Below are calculated values of effective electron mass and band gap for 6 crystals of space group Imm2. The calculations used rSCAN in VASP.

<table>
<tr><th>crystal</th><th>electron mass (mₑ)</th><th>band gap (eV)</th></tr>
<tr><td>BaSrZr2O6</td><td>0.668</td><td>4.009</td></tr>
<tr><td>AlGa2Sb3</td><td>0.049</td><td>0.816</td></tr>
<tr><td>P3N5</td><td>0.848</td><td>3.224</td></tr>
<tr><td>AlGa2N3</td><td>0.229</td><td>2.976</td></tr>
<tr><td>Zn5TeSeS3</td><td>0.160</td><td>1.599</td></tr>
<tr><td>AlGa2As3</td><td>0.080</td><td>1.403</td></tr>
</table>

The largest band gap here is 4.009 eV, for BaSrZr2O6. The smallest is 0.816 eV, for AlGa2Sb3. The band gap and the effective electron mass tend to rise together. Some crystals do not follow this.

Compare BaSrZr2O6 with P3N5. The band gap of BaSrZr2O6 is larger, at 4.009 eV versus 3.224 eV. Its effective electron mass, at 0.668 mₑ versus 0.848 mₑ, is smaller all the same. Split the table into the 3 crystals that contain gallium and the rest. The mean band gap is 1.732 eV for the first group and 2.944 eV for the second.